## Calculated volume per atom and effective electron mass of crystals that contain bismuth

This table contains volume per atom and effective electron mass of 16 crystals that contain bismuth. The values come from AM05 calculations run in SIESTA 5.4.2. Mean atomic masses are derived from the formulas, not from the calculations.

| crystal | structure | mean atomic mass (u) | volume per atom (Å³) | electron mass (mₑ) |
|---|---|---|---|---|
| Sr2NbBiO6 | Amm2 | 57.3 | 23.2 | 2.07 |
| Sc2AlBiO6 | R-3 | 42.2 | 12.4 | 1.58 |
| LaScAlBiO6 | R3 | 51.6 | 13.1 | 1.09 |
| MgSnBi2O6 | R3 | 65.7 | 13.6 | 0.95 |
| Ca2NbBiO6 | Amm2 | 47.8 | 21.2 | 0.95 |
| La2AlBiO6 | R-3 | 61.0 | 13.8 | 0.85 |
| MgTiBi2O6 | R3 | 58.6 | 12.6 | 0.81 |
| Li2NbBiO6 | R3 | 41.2 | 12.2 | 0.63 |
| BaBi2Cl8 | C2/m | 76.3 | 26.3 | 0.63 |
| NbSn2BiO6 | Amm2 | 63.5 | 17.0 | 0.57 |
| Tl2BiAsCl8 | Immm | 81.4 | 33.4 | 0.48 |
| AgBiO2 | C2/m | 87.2 | 18.5 | 0.37 |
| NaBiTeSe | P3m1 | 109.6 | 36.5 | 0.35 |
| ScAlBi2O6 | P-6m2 | 58.6 | 13.9 | 0.29 |
| Ba8Bi4NF | C2/m | 140.5 | 37.8 | 0.11 |
| NaBiTe2 | I4_1/amd | 121.8 | 32.4 | 0.06 |

Crystals with a higher mean atomic mass tend to have a smaller effective electron mass. BaBi2Cl8 and ScAlBi2O6 do not follow this tendency. BaBi2Cl8 has the higher mean atomic mass (76.3 u against 58.6 u), but its effective electron mass is larger (0.63 mₑ against 0.29 mₑ). The comparison of Sr2NbBiO6 with Li2NbBiO6 runs against the tendency too: mean atomic mass is 57.3 u for Sr2NbBiO6 and 41.2 u for Li2NbBiO6, so Sr2NbBiO6 has the higher mean atomic mass, but effective electron mass is 2.07 mₑ for Sr2NbBiO6 and 0.63 mₑ for Li2NbBiO6, which makes it larger for Sr2NbBiO6.